## Calculated shear modulus and Poisson's ratio for crystals that contain molybdenum

Listed here are 11 crystals that contain molybdenum together with their shear modulus and Poisson's ratio, which were obtained from PBEsol calculations in the unnamed code.

\begin{tabular}{lrrr}
\hline
crystal & structure & shear modulus (GPa) & Poisson's ratio \\
\hline
VMoGe4 & Cmmm & 129 & 0.189 \\
Mo2Si3Ge & Amm2 & 180 & 0.166 \\
Al3Mo4 & P6/mmm & 104 & 0.283 \\
Nb4WMo5 & P4/mmm & 103 & 0.316 \\
Ta3MoSi2 & Fmm2 & 113 & 0.291 \\
AgMo & Cmmm & 56 & 0.370 \\
MoH2 & fluorite & 97 & 0.313 \\
Ti2NbMoN4 & Cmmm & 154 & 0.295 \\
Mo3AsP2 & P-62c & 130 & 0.257 \\
AlFe2Mo & Heusler & 72 & 0.366 \\
HfMo2N3 & C2/m & 210 & 0.238 \\
\hline
\end{tabular}

The lowest Poisson's ratio is found for Mo2Si3Ge (0.166), the highest Poisson's ratio for AgMo (0.370). In most cases, a higher shear modulus goes together with a lower Poisson's ratio. Compared with VMoGe4, Ti2NbMoN4 has a higher shear modulus (154 GPa vs. 129 GPa) and still a higher Poisson's ratio (0.295 vs. 0.189), contrary to the trend.